The following table gives calculated density of states near the Fermi level, lattice parameter c, volume per atom and Fermi velocity for 21 crystals of the WC type. The calculations used PBE and were carried out in VASP.

| crystal | DOS within 0.2 eV of the Fermi level (states/eV per atom) | c (Å) | volume per atom (Å³) | mean Fermi velocity (×10⁵ m/s) |
|---|---|---|---|---|
| TmSc | 3.790 | 5.5064 | 28.1 | 0.7 |
| TiNi | 1.463 | 4.0604 | 13.8 | 2.0 |
| ZrGa | 1.218 | 4.7637 | 20.1 | 3.3 |
| TiCu | 1.183 | 4.5801 | 14.5 | 2.7 |
| ScNb | 1.148 | 5.0534 | 20.6 | 2.9 |
| FePd | 0.985 | 4.3286 | 13.9 | 3.2 |
| ZrCu | 0.970 | 4.4269 | 18.2 | 3.4 |
| NbCu | 0.844 | 4.6818 | 15.7 | 4.8 |
| AlRh | 0.711 | 3.8088 | 14.3 | 5.0 |
| InNi | 0.636 | 3.9113 | 16.8 | 5.1 |
| PbBi | 0.587 | 6.0443 | 31.9 | 10.9 |
| SnSb | 0.530 | 5.6656 | 27.7 | 11.5 |
| MoSb | 0.503 | 3.6025 | 20.0 | 5.0 |
| LiCd | 0.416 | 4.7936 | 19.9 | 9.5 |
| ZnIn | 0.400 | 4.3227 | 22.3 | 12.7 |
| SnTe | 0.386 | 4.1710 | 32.9 | 6.5 |
| WSi | 0.333 | 3.5138 | 15.1 | 4.9 |
| MgZn | 0.318 | 4.5176 | 18.6 | 11.2 |
| CdAg | 0.318 | 4.7893 | 19.6 | 12.5 |
| GaN | 0.273 | 2.6864 | 10.4 | 5.0 |
| InN | 0.181 | 2.9480 | 13.6 | 4.0 |

The largest volume per atom in the table belongs to SnTe, and the smallest volume per atom belongs to GaN. The table shows a positive tendency between volume per atom and lattice parameter c. A larger volume per atom mostly comes with a larger lattice parameter c. A counterexample: MoSb (volume per atom 20.0 Å³, lattice parameter c 3.6025 Å) and TiCu (volume per atom 14.5 Å³, lattice parameter c 4.5801 Å). The volume per atom of MoSb is larger, yet its lattice parameter c is smaller. Expect PBE volumes to be a little too large and the corresponding densities a little too small.